Table of Young's modulus and maximum zone-centre phonon frequency without LO shift for crystals of space group P4/mmm that contain calcium

For each of 8 crystals of space group P4/mmm that contain calcium the table gives Young's modulus and maximum zone-centre phonon frequency without LO shift from PBEsol calculations run in VASP.

| crystal | Young's modulus (GPa) | max. phonon at Γ, no LO shift (cm⁻¹) |
|---|---|---|
| SrCa | 17.72 | 142.6 |
| CaLa | 30.41 | 152.2 |
| SrCaPBr | 68.54 | 211.2 |
| CaYSbS | 95.16 | 269.0 |
| CaCdF4 | 95.95 | 388.8 |
| CaYAsS | 119.88 | 254.1 |
| CaYPS | 129.25 | 293.5 |
| Ca2TiSnO6 | 241.43 | 844.5 |

- The Young's modulus is highest for Ca2TiSnO6 (241.43 GPa) and lowest for SrCa (17.72 GPa).
- On the whole, the Young's modulus is higher for crystals whose maximum zone-centre phonon frequency without LO shift is higher.
- An exception: CaYSbS has a higher maximum zone-centre phonon frequency without LO shift than CaYAsS (269.0 cm⁻¹ against 254.1 cm⁻¹), yet its Young's modulus is lower (95.16 GPa against 119.88 GPa).
- In the series CaYPS 129.25 GPa, CaYAsS 119.88 GPa, CaYSbS 95.16 GPa, where one element moves down its group, the Young's modulus falls at each step.